Computed maximum shift of a host atom and outward shift of the neighbours for a set of point defects in crystals that contain aluminium

The following table contains calculated values of maximum shift of a host atom and outward shift of the neighbours for 11 point defects in crystals that contain aluminium. The calculations were carried out in UPET with PET-OMat-S.

| crystal | crystal structure | defect | max. shift of a host atom (Å) | mean outward shift of neighbours (Å) |
|---|---|---|---|---|
| AlGaIn2As4 | Pmm2 | In-on-Al antisite, cell of 32 atoms | 0.2 | 0.152 |
| Al2CoO4 | spinel | Co-on-Al antisite, cell of 28 atoms | 0.0 | 0.016 |
| YAl2N3 | P-3m1 | N-on-Al antisite, cell of 24 atoms | 0.2 | -0.017 |
| AlP | zinc blende | P vacancy, cell of 53 atoms | 0.0 | -0.045 |
| Al3Ga2InP6 | Cm | Al vacancy (site 3 of 3), cell of 23 atoms | 0.4 | -0.081 |
| AlIn2As3 | P3m1 | Al vacancy, cell of 23 atoms | 0.5 | -0.093 |
| GaAlP2 | Cm | P vacancy (site 2 of 4), cell of 31 atoms | 0.2 | -0.129 |
| GaAlAs2 | P3m1 | As vacancy (site 1 of 6), cell of 47 atoms | 0.4 | -0.168 |
| Al2SbAs | R3m | Al vacancy (next to 3 As and 1 Sb), cell of 27 atoms | 0.5 | -0.191 |
| AlGa3In2Sb6 | P3m1 | Ga vacancy (site 2 of 3), cell of 35 atoms | 0.6 | -0.279 |
| InAlSb2 | P3m1 | In vacancy, cell of 35 atoms | 0.5 | -0.408 |

A larger outward shift of the neighbours mostly goes with a smaller maximum shift of a host atom in this table, but not in every case. The trend does not hold everywhere. Compared with the P vacancy in AlP, the In-on-Al antisite in AlGaIn2As4 has a larger outward shift of the neighbours (0.152 Å against -0.045 Å), but its maximum shift of a host atom is larger (0.2 Å against 0.0 Å). The smallest outward shift of the neighbours in this set, -0.408 Å, belongs to the In vacancy in InAlSb2, and the largest outward shift of the neighbours, 0.152 Å, belongs to the In-on-Al antisite in AlGaIn2As4.